### Computed surface energy and mean nearest-neighbour distance of selected films with (11-20) faces

The surface energy and mean nearest-neighbour distance of 10 films with (11-20) faces were computed with SevenNet 0.13.0, using SevenNet-0, and are shown in the following table.

| crystal | crystal structure | film | surface energy (J/m²) | mean nearest-neighbour distance (Å) |
|---|---|---|---|---|
| CdSiSbN(11-20) | P3m1 | 7.8 Å | 0.28 | 2.020 |
| CrSb(11-20) | NiAs type | 8.0 Å | 0.90 | 2.664 |
| TaNbC2(11-20) | P-6m2 | 6.0 Å | 2.40 | 2.146 |
| BaPbS2(11-20) | R-3m | 8.7 Å | 0.36 | 2.804 |
| MoB2(11-20) | P6/mmm | 10.6 Å | 1.11 | 1.953 |
| NaCrSe2(11-20) | R-3m | 5.6 Å | 0.56 | 2.596 |
| AlBN2(11-20) | R3m | 5.7 Å | 0.61 | 1.543 |
| AlWN2(11-20) | P3m1 | 8.9 Å | 0.97 | 1.914 |
| CoCu(11-20) | R-3m | 3.7 Å | 2.05 | 2.343 |
| YAl2Si2(11-20) | P-3m1 | 10.4 Å | 0.90 | 2.596 |

The largest mean nearest-neighbour distance in the table belongs to BaPbS2(11-20), at 2.804 Å. The smallest belongs to AlBN2(11-20), at 1.543 Å. Sorting the crystals by mean nearest-neighbour distance does not bring the surface energy into any recognisable order.